Gathered in the table are 9 crystals that contain nitrogen, together with their band gaps as calculated with VASP using G0W0@PBE. The geometries entering these calculations stem from an earlier relaxation with PBEsol. Unlike the other entries, the mean atomic mass is taken from the formula rather than from the calculations.

| crystal | band gap (eV) | mean atomic mass (u) |
|---|---|---|
| Mg2CdN2 (P-3m1) | 0.9 | 37.8 |
| Sc5GaN6 (P2/m) | 1.2 | 31.5 |
| YScAl2N4 (P4mm) | 1.2 | 30.5 |
| NaSnN (P6_3mc) | 1.6 | 51.9 |
| Al2B2PN3 (P3m1) | 1.8 | 18.6 |
| ScB3N4 (P-43m) | 3.9 | 16.7 |
| Al2GaN3 (I4/mmm) | 4.0 | 27.6 |
| Al2GaBN4 (P3m1) | 4.9 | 23.8 |
| LiPN2 (I-42d) | 5.3 | 16.5 |

On the whole, the band gap and the mean atomic mass move in opposite directions: where the band gap is larger, the mean atomic mass is usually lower. A counterexample is provided by Al2GaN3, whose band gap is larger than that of Al2B2PN3 (4.0 eV against 1.8 eV) while its mean atomic mass is higher (27.6 u against 18.6 u). A similar exception appears for Al2GaBN4 and ScB3N4. Here Al2GaBN4 shows the larger band gap (4.9 eV versus 3.9 eV), and yet the mean atomic mass of Al2GaBN4, 23.8 u, is higher than the 16.7 u obtained for ScB3N4. The band gap spans the range from 0.9 eV for Mg2CdN2 to 5.3 eV for LiPN2.